## Crystals of two elements and their calculated minimum direct gaps

For 14 crystals of two elements, we calculated the minimum direct gaps with PBE0, using VASP, and collect the results in the following table. All structures were taken from an earlier relaxation with PBE+D3(BJ). The column with the mean atomic mass contains no calculated values. These follow from the formula of each crystal.

```
crystal            mean atomic mass (u)  minimum direct gap (eV)
SiO2 (I4/mcm)                      20.0                    7.922
Al2S3 (P-3m1)                      30.0                    3.438
TiCl4 (P2/c)                       37.9                    4.529
SnF4 (P2/c)                        38.9                    6.332
ZnO (zinc blende)                  40.7                    3.032
ZnO (wurtzite)                     40.7                    3.148
Ga2S3 (P-3m1)                      47.1                    2.176
SnCl4 (P2/c)                       52.1                    4.395
Sb2S3 (P-3m1)                      67.9                    1.354
Sb2S3 (R-3m)                       67.9                    1.071
WS2 (P6_3/mmc)                     82.7                    3.013
CuI (P4/nmm)                       95.2                    3.473
Bi2S3 (R-3m)                      102.8                    1.716
Bi2Se3 (R-3m)                     131.0                    1.107
```

- The largest minimum direct gap in the table belongs to SiO2, with 7.922 eV, and the smallest minimum direct gap to Sb2S3 (R-3m), with 1.071 eV.
- Looking down the table, one sees that the minimum direct gap mostly runs opposite to the mean atomic mass: crystals with a higher mean atomic mass usually have a smaller minimum direct gap.
- A comparison of CuI with Ga2S3 runs against this tendency: CuI has a higher mean atomic mass (95.2 u against 47.1 u), and yet its minimum direct gap, 3.473 eV, is larger than the 2.176 eV of Ga2S3.
- The comparison of Bi2S3 with Sb2S3 (R-3m) gives a further counterexample. The mean atomic mass is higher for Bi2S3 (102.8 u) than for Sb2S3 (R-3m) (67.9 u), while the minimum direct gap is larger for Bi2S3 (1.716 eV) than for Sb2S3 (R-3m) (1.071 eV).
- The mean minimum direct gap is 2.128 eV for the 6 crystals that contain sulfur and 4.242 eV for all other entries.